# Hydrogen interstitials in crystals that contain germanium: defect formation energy and maximum shift of a host atom

Here I have collected defect formation energy and maximum shift of a host atom for 8 hydrogen interstitials in crystals that contain germanium. All values were calculated with LDA, using GPAW.

| crystal | crystal structure | defect | defect formation energy (eV) | max. shift of a host atom (Å) |
|---|---|---|---|---|
| Si5Ge3 | Amm2 | H interstitial, cell of 33 atoms | 1.241 | 0.481 |
| Ti2Ge2SeS | P4mm | H interstitial, cell of 25 atoms | 1.022 | 0.276 |
| SiGe4 | C2/m | H interstitial, cell of 31 atoms | 1.145 | 0.453 |
| Si4GeC | Imm2 | H interstitial, cell of 31 atoms | -0.066 | 0.923 |
| Si7Ge | R3m | H interstitial, cell of 33 atoms | 1.312 | 0.268 |
| GeO2 | P4_2/mnm | H interstitial, cell of 25 atoms | 1.531 | 0.276 |
| Si11Ge | P3m1 | H interstitial, cell of 49 atoms | 1.124 | 0.452 |
| Si2GeSn | P3m1 | H interstitial, cell of 33 atoms | 0.702 | 0.842 |

There is a tendency for the maximum shift of a host atom to go down as the defect formation energy goes up, with some exceptions. Compare the H interstitial in Si5Ge3 and the H interstitial in Ti2Ge2SeS: defect formation energy 1.241 eV and 1.022 eV, maximum shift of a host atom 0.481 Å and 0.276 Å. Here the crystal with the higher defect formation energy has the larger maximum shift of a host atom, against the trend. The H interstitial in Si4GeC has the largest maximum shift of a host atom here, at 0.923 Å, and the H interstitial in Si7Ge the smallest, at 0.268 Å. Here the defects carry no charge, and the energies assume that atoms are exchanged with the pure elements.